## A table of point defects in crystals that contain bismuth with their distance to the site's neighbours and change in volume per atom

For 16 point defects in crystals that contain bismuth, the table gives the distance to the site's neighbours and change in volume per atom. These are calculated values, obtained with r2SCAN in VASP 6.6.1.

```
crystal,crystal structure,defect,mean distance to neighbours (Å),change in volume (%)
LuBi,rock salt,25% Si,3.0456,-5.503
GaBi,zinc blende,25% Se,2.6486,-3.074
PtBi,NiAs type,25% Sn,2.8330,-2.805
BaBiO3,C2/m,16.7% N,2.1161,-2.566
AlBiO3,R3c,12.5% Hf,2.1640,-1.664
KBi2,cubic Laves,"Ge-doped, cell of 24 atoms",3.2524,-0.998
LiBi,P4/mmm,6.25% Zn,3.2263,0.042
CaMg2Bi2,P-3m1,"Te-doped, cell of 30 atoms",3.1504,0.056
AlInBiP,Pm,"Te-doped, cell of 32 atoms",2.8569,0.089
La2BiO2,I4/mmm,"Sn-doped, cell of 25 atoms",3.9342,0.329
KRu2BiO6,Imm2,8.33% N,1.7879,0.481
In2Au2BiSb,P-4m2,25% Sn,2.8542,0.780
InBi,zinc blende,"Sn-doped, cell of 32 atoms",2.9612,0.815
HfCoBi,half-Heusler,"Ru-doped, cell of 24 atoms",2.7224,1.822
YBi2ClO4,P4/mmm,"I-doped, cell of 32 atoms",3.6596,3.062
MgBi2O6,P4_2/mnm,"Cl-doped, cell of 36 atoms",2.4807,4.246
```

Of all the crystals in the table, Sn-doped La2BiO2 has the largest distance to the site's neighbours, 3.9342 Å, and KRu2BiO6 with 8.33% N the smallest, 1.7879 Å. Knowing the change in volume per atom of a crystal in this table tells us little about its distance to the site's neighbours.